### Computed distance to the site's neighbours and substitution energy for a set of aluminium-doped crystals

The table below collects the distance to the site's neighbours and substitution energy for 9 aluminium-doped crystals. Every value comes from a rev-vdW-DF2 calculation carried out in CP2K.

| crystal | crystal structure | defect | mean distance to neighbours (Å) | substitution energy (eV) |
|---|---|---|---|---|
| TiS2 | CdI2 type | Al-doped, cell of 27 atoms | 2.411 | 2.038 |
| CdGeAs2 | I-42d | Al-doped, cell of 40 atoms | 2.475 | -0.482 |
| Si2Ge3Sn | Pmn2_1 | Al-doped, cell of 24 atoms | 2.486 | -0.069 |
| TiSnSe2S2 | P2/m | Al-doped, cell of 24 atoms | 2.498 | -1.448 |
| HfTiSe4 | P-3m1 | Al-doped, cell of 24 atoms | 2.594 | 2.455 |
| Ge5Sn3 | R3 | Al-doped, cell of 32 atoms | 2.594 | -0.016 |
| Pb2Bi2Te5 | P-3m1 | Al-doped, cell of 36 atoms | 2.658 | 0.278 |
| Pt3Pb | Cu3Au type | Al-doped, cell of 32 atoms | 2.797 | -2.965 |
| SnSb2Te4 | R-3m | Al-doped, cell of 28 atoms | 2.991 | 0.303 |

The distance to the site's neighbours ranges from 2.411 Å for Al-doped TiS2 up to 2.991 Å for Al-doped SnSb2Te4. No clear trend connects the distance to the site's neighbours with the substitution energy here. The mean distance to the site's neighbours is 2.501 Å among the 3 crystals that contain titanium and 2.667 Å among the rest. Only neutral defects are included, and their energies are stated for atoms exchanged with the pure elements.